### Computed electron affinity, ionisation energy and minimum direct gap of selected films with (100) faces

For 11 films with (100) faces, the electron affinity, ionisation energy and minimum direct gap were calculated with PBEsol using VASP, and the results are given below.

| crystal | crystal structure | film | electron affinity (eV) | ionisation energy (eV) | minimum direct gap (eV) |
|---|---|---|---|---|---|
| RbTlO(100) | P4/nmm | 7.6 Å | 2.8 | 3.65 | 1.2 |
| BaCu2PbO3(100) | – | 13 Å, Pb at the surface | 3.5 | 4.44 | 1.0 |
| Si2Sn(100) | I4_1/amd | 6.1 Å, H-capped | 3.7 | 4.48 | 0.8 |
| Si2GeC(100) | Pmn2_1 | 9.7 Å | 4.6 | 4.90 | 0.5 |
| BaTe3(100) | P-42_1m | 15.8 Å | 4.1 | 4.98 | 1.0 |
| Zn5SeS4(100) | Imm2 | 7.7 Å | 3.6 | 5.97 | 2.4 |
| GeSnO4(100) | Pmn2_1 | 7.7 Å | 6.2 | 6.66 | 0.5 |
| SiO2(100) | Pna2_1 | 12.7 Å | 4.6 | 6.94 | 2.4 |
| HfSiO4(100) | Pmn2_1 | 6.0 Å | 3.2 | 7.15 | 3.9 |
| HfTiO4(100) | P2_1 | 4.9 Å | 4.7 | 7.38 | 2.8 |
| HfO2(100) | rutile | 4.8 Å | 3.3 | 7.67 | 4.5 |

Crystals with a larger minimum direct gap mostly have a higher ionisation energy as well. The tendency does not hold for RbTlO(100) and GeSnO4(100). Although the minimum direct gap of RbTlO(100) is larger (1.2 eV against 0.5 eV), its ionisation energy is lower (3.65 eV against 6.66 eV). Grouping the crystals shows that the 3 which contain hafnium reach a mean minimum direct gap of 3.7 eV, against 1.2 eV for the others.